This table contains calculated effective electron masses for 9 crystals of space group R3. Method: mBJ. Code: VASP. All calculations use structures previously relaxed with PBEsol. The mean atomic mass is fixed by the formula and does not depend on the calculations.

```
crystal    mean atomic mass (u)  electron mass (mₑ)
ScAl3O6                      22               3.663
Al3InO6                      29               0.421
ScAl2InO6                    31               0.520
ScGa3O6                      35               0.417
Zn2GeSnO6                    42               0.313
Zn3TeO6                      42               0.391
AlGaIn2O6                    42               0.327
HfZn2GeO6                    48               0.400
ScIn3O6                      49               0.375
```

The table shows a broad inverse relation between mean atomic mass and effective electron mass: a higher mean atomic mass usually accompanies a smaller effective electron mass. A deviation: HfZn2GeO6 has mean atomic mass 48 u and effective electron mass 0.400 mₑ, while Zn2GeSnO6 has mean atomic mass 42 u and effective electron mass 0.313 mₑ. Although the mean atomic mass of HfZn2GeO6 is higher, its effective electron mass is larger.